We calculated the band gap and formation energy of 16 crystals that contain oxygen. The method was PBE. The calculations ran in Quantum ESPRESSO 7.5. The mean atomic mass comes from the formula alone. No calculation was needed for it.

| crystal | structure | band gap (eV) | formation energy (eV/atom) | mean atomic mass (u) |
|---|---|---|---|---|
| Cu3AgO8 | Amm2 | 0.00 | 0.0726 | 35.5 |
| Cd2CuSnO4 | Pmm2 | 0.00 | −0.8303 | 58.9 |
| Li4MnCuO4 | P2/m | 0.00 | −1.4994 | 21.0 |
| Ti3WO8 | C222 | 0.00 | −2.7037 | 38.0 |
| Zn3Al2GaTl3O12 | Cm | 0.68 | −1.5170 | 53.6 |
| SrCaPt3O8 | R3m | 0.79 | −1.3553 | 64.7 |
| TiRuO3 | Cc | 0.83 | −1.9707 | 39.4 |
| Mg2CdO3 | P3m1 | 1.03 | −2.0219 | 34.8 |
| Zn2Ga3InO8 | Cm | 1.18 | −1.6182 | 41.6 |
| Li2TaNbO6 | P4/mmm | 1.58 | −2.4772 | 38.4 |
| YNbO4 | P-4m2 | 1.70 | −2.9146 | 41.0 |
| Ti2AgSbO6 | R3 | 2.20 | −2.1151 | 42.1 |
| CsYHf2O6 | P4/mmm | 3.01 | −3.0942 | 67.5 |
| Sc3InO6 | Cm | 3.46 | −2.9328 | 34.6 |
| Ba2TaAlO6 | Fm-3m | 3.63 | −2.9912 | 57.9 |
| Sc2TaNbO8 | P2 | 3.66 | −3.1303 | 41.0 |

As a rule, a larger band gap goes with a lower formation energy in this table. Compare Zn2Ga3InO8 with Ti3WO8. Zn2Ga3InO8 has a band gap of 1.18 eV, Ti3WO8 one of 0.00 eV. Still, Zn2Ga3InO8 has a higher formation energy, with −1.6182 eV/atom against −2.7037 eV/atom. The highest formation energy in the table belongs to Cu3AgO8, at 0.0726 eV/atom. The lowest belongs to Sc2TaNbO8, at −3.1303 eV/atom. Take the 3 crystals that contain copper. Their formation energies average −0.7524 eV/atom. The remaining crystals average −2.3725 eV/atom. Calculations of this kind do not show whether all of these crystals can be made. Some of them exist only on paper.